## Results for films with (001) faces that contain oxygen: minimum direct gap, ionisation energy and mean nearest-neighbour distance

Below are the minimum direct gap, ionisation energy and mean nearest-neighbour distance of 13 films with (001) faces that contain oxygen. All values come from calculations with PBEsol in Quantum ESPRESSO 7.5.

| crystal | crystal structure | film | minimum direct gap (eV) | ionisation energy (eV) | mean nearest-neighbour distance (Å) |
|---|---|---|---|---|---|
| Ti5Se2O8(001) | – | 12 Å, Se at the surface | 0.4 | 6.19 | 1.9933 |
| ZrSO(001) | P2_13 | 8.5 Å | 2.2 | 4.88 | 2.1559 |
| Ti3SO5(001) | – | 14 Å, S at the surface | 2.2 | 7.19 | 1.8708 |
| ZrTiO4(001) | P2_1 | 10.1 Å | 2.7 | 4.32 | 1.9623 |
| ScNbO4(001) | P2/c | 7.6 Å | 2.8 | 6.53 | 1.9126 |
| YVO4(001) | I4_1/a | 8.3 Å | 2.8 | 7.29 | 1.8079 |
| TiO2(001) | C2/m | 6.3 Å | 2.8 | 6.93 | 1.8533 |
| NbAlO4(001) | C2/m | 12.3 Å | 3.4 | 6.91 | 1.8639 |
| LaScO3(001) | Pnma | 8.5 Å | 3.6 | 5.72 | 2.1085 |
| ZrO2(001) | I4_1/amd | 5.3 Å | 3.7 | 5.94 | 2.0641 |
| HfO2(001) | I4_1/amd | 13.1 Å | 3.8 | 5.93 | 2.0565 |
| LiAlO2(001) | P4_12_12 | 9.4 Å | 3.8 | 6.34 | 1.7671 |
| NbGaO4(001) | C2/m | 6.3 Å | 3.9 | 6.95 | 1.8839 |

Of the crystals in the table, YVO4(001) has the highest ionisation energy (7.29 eV) and ZrTiO4(001) has the lowest ionisation energy (4.32 eV). Crystals with a larger mean nearest-neighbour distance tend to have a lower ionisation energy, though not without exception. Not every pair follows the tendency. Ti3SO5(001) has the larger mean nearest-neighbour distance (1.8708 Å, compared with 1.7671 Å for LiAlO2(001)), yet its ionisation energy is higher (7.19 eV, compared with 6.34 eV). Averaged over the 3 crystals that contain zirconium, the ionisation energy comes to 5.05 eV, compared with 6.60 eV for the rest.